### Calculated band gaps of crystals of space group P6_3/mmc that contain oxygen

For 9 crystals of space group P6_3/mmc that contain oxygen, the band gaps are given in the following table. The values were obtained from calculations with PBEsol in FLEUR MaX-R8.1. The crystal structures used here had been relaxed beforehand with a different method, PBE. Unlike the other values, the mean atomic mass is not a calculated result. It is taken from the formula.

```
crystal	band gap (eV)	mean atomic mass (u)
ScInO3	2.114	42
InBiO2	0.000	89
YCuO2	2.559	46
GaCuO2	0.719	41
Na2O	1.494	21
InCuO2	0.168	53
AlCuO2	1.775	31
YAgO2	2.428	57
YGaO3	2.406	41
```

The largest band gap in the table is found for YCuO2 (2.559 eV), and the smallest band gap for InBiO2 (0.000 eV). From these values, no clear connection between mean atomic mass and band gap can be drawn. The series AlCuO2 1.775 eV, GaCuO2 0.719 eV, InCuO2 0.168 eV shows what happens when one element is moved down its group of the periodic table: the band gap decreases at every step. The table can be split into the 3 crystals that contain yttrium and the rest. The mean band gap is 2.464 eV for the first group and 1.045 eV for the second.